The 6 crystals of three elements in the following table were each treated with mTASK in VASP 6.6.1, and the table shows the calculated median optical transition energy and refractive index at 589 nm. The geometries come from an earlier relaxation with r2SCAN.

```json
[
  {"crystal": "CdSnP2", "structure": "P-4m2", "median optical transition energy (eV)": 5.0, "refractive index at 589 nm": 3.191},
  {"crystal": "CdGeP2", "structure": "P-4m2", "median optical transition energy (eV)": 5.1, "refractive index at 589 nm": 3.025},
  {"crystal": "CdSiP2", "structure": "P-4m2", "median optical transition energy (eV)": 5.6, "refractive index at 589 nm": 2.901},
  {"crystal": "CsPbI3", "structure": "Cmcm", "median optical transition energy (eV)": 6.3, "refractive index at 589 nm": 1.996},
  {"crystal": "ZnGeO3", "structure": "R3c", "median optical transition energy (eV)": 12.2, "refractive index at 589 nm": 1.905},
  {"crystal": "ZnSiO3", "structure": "R3c", "median optical transition energy (eV)": 14.9, "refractive index at 589 nm": 1.760}
]
```

Ranking the crystals by refractive index at 589 nm gives precisely the opposite order to ranking them by median optical transition energy. The median optical transition energy ranges from 5.0 eV for CdSnP2 to 14.9 eV for ZnSiO3.